### Table of computed defect formation energy and outward shift of the neighbours for point defects in crystals that contain niobium

The following table presents the defect formation energy and outward shift of the neighbours of 9 point defects in crystals that contain niobium, as calculated with MACE-MPA-0 using MACE.

```
crystal,crystal structure,defect,defect formation energy (eV),mean outward shift of neighbours (Å)
Hf3NbO8,Pmm2,"O vacancy (site 6 of 6), cell of 23 atoms",6.69,0.152
HfNbC2,R-3m,"Nb vacancy, cell of 27 atoms",6.02,0.093
NbC,I4/mmm,"Nb vacancy, −0.8% biaxial strain in the (001) plane, cell of 31 atoms",4.36,0.021
K2TaNbO6,Pm,"K vacancy, cell of 29 atoms",3.57,0.022
NbMo,Cmm2,"Nb vacancy (site 1 of 3), cell of 23 atoms",3.19,-0.020
Nb4GaSe8,F-43m,"Nb vacancy, cell of 25 atoms",2.51,0.010
NbNi3,Pmmn,"Ni vacancy (site 1 of 2), cell of 31 atoms",1.72,-0.016
NbAl10W,P312,"Al vacancy (site 3 of 5), cell of 35 atoms",1.70,-0.034
NbN,WC type,"N vacancy, cell of 53 atoms",1.16,0.002
```

The values of the outward shift of the neighbours span the interval between −0.034 Å, found for the Al vacancy in NbAl10W, and 0.152 Å, found for the O vacancy in Hf3NbO8. In general, the outward shift of the neighbours tends to be larger where the defect formation energy is higher. The Nb vacancy in NbMo and the N vacancy in NbN do not follow the tendency. The defect formation energy is 3.19 eV for the Nb vacancy in NbMo and 1.16 eV for the N vacancy in NbN, so higher for the Nb vacancy in NbMo, while the outward shift of the neighbours of the Nb vacancy in NbMo (−0.020 Å) is smaller than that of the N vacancy in NbN (0.002 Å).

The defects are neutral, and their energies correspond to the exchange of atoms with the elements in their pure form.